The table below lists the band gaps of 13 crystals of three elements, calculated with DSH in VASP 6.6.1. The crystal structures were relaxed beforehand with r2SCAN, a different method from the one used for these values. The mean atomic mass is listed for reference and follows from the formula, not from any calculation.

| crystal | structure | mean atomic mass (u) | band gap (eV) |
|---|---|---|---|
| Y2Si2Se7 | C2/m | 71.53 | 1.608 |
| Ca4Bi2O | I4/mmm | 84.90 | 1.704 |
| AlAgSe2 | R-3m | 73.20 | 1.959 |
| MgSiP2 | I-42d | 28.58 | 2.202 |
| Mg5Se4S | Immm | 46.95 | 3.072 |
| AlAgO2 | P6_3/mmc | 41.71 | 3.506 |
| PbTiO3 | P4mm | 60.61 | 3.588 |
| Cs3TeF | Pm-3m | 109.07 | 3.836 |
| Na3TeF | Pm-3m | 43.11 | 4.047 |
| K3TeF | Pm-3m | 52.78 | 4.350 |
| KTaO3 | cubic perovskite | 53.61 | 4.376 |
| Rb2SnCl6 | Fm-3m | 55.82 | 5.775 |
| KTaO3 | R-3 | 53.61 | 7.933 |

Of all entries, KTaO3 (R-3) has the largest band gap (7.933 eV), while Y2Si2Se7 has the smallest (1.608 eV). We see no clear connection between the mean atomic mass and the band gap among these crystals.

With 52.78 u and 53.61 u, K3TeF and KTaO3 (R-3) are nearly equal in mean atomic mass, yet the band gap is 4.350 eV for K3TeF and 7.933 eV for KTaO3 (R-3). Splitting the table helps here: 3 crystals contain potassium, with a mean band gap of 5.553 eV, while the other crystals average 3.130 eV.